Formation energy and minimum direct gap of crystals of three elements

Below you'll find 13 crystals of three elements with their formation energy and minimum direct gap. These are calculated values. The method was PBE, run in VASP 6.6.1. The mean atomic mass is not a result of the calculations. It follows from the formula.

| crystal | structure | mean atomic mass (u) | formation energy (eV/atom) | minimum direct gap (eV) |
|---|---|---|---|---|
| CaZrO3 | I4/mcm | 36 | -3.263 | 3.7 |
| LaTaO4 | Cmmm | 64 | -3.034 | 2.7 |
| PbZrO3 | cubic perovskite | 69 | -2.460 | 2.4 |
| AlGa2N3 | I-4m2 | 35 | -0.769 | 2.2 |
| ZrMnO3 | R-3 | 39 | -2.568 | 2.2 |
| HfSn3C4 | P-43m | 73 | 0.526 | 2.1 |
| SiGe3O8 | C2/m | 31 | -1.847 | 1.9 |
| AgBiO2 | C2/c | 87 | -0.715 | 1.6 |
| Zr2SiN4 | I-42d | 38 | -1.325 | 1.6 |
| Sc3AlN4 | R-3m | 27 | -1.687 | 1.5 |
| Al3BP4 | P-43m | 27 | -0.418 | 1.3 |
| Bi2SeO2 | I4/mmm | 106 | -0.976 | 1.3 |
| Mn2BiCl | P-6m2 | 89 | 0.115 | 0.3 |

Crystals with a higher formation energy mostly have a smaller minimum direct gap. It is a tendency, not a strict rule. Against this, HfSn3C4 has a higher formation energy than Bi2SeO2 (0.526 eV/atom against -0.976 eV/atom). Its minimum direct gap, 2.1 eV, is larger than that of Bi2SeO2, 1.3 eV.

Likewise, AlGa2N3 and Sc3AlN4 do not follow it. For formation energy, AlGa2N3 comes out at -0.769 eV/atom and Sc3AlN4 at -1.687 eV/atom, so AlGa2N3 has the higher formation energy. For minimum direct gap, AlGa2N3 gives 2.2 eV and Sc3AlN4 gives 1.5 eV, so the minimum direct gap of AlGa2N3 is larger. The formation energy of HfSn3C4 is the highest here, 0.526 eV/atom. The formation energy of CaZrO3 is the lowest, -3.263 eV/atom. 7 crystals in the table contain oxygen. Their mean formation energy is -2.123 eV/atom, against -0.593 eV/atom for the others.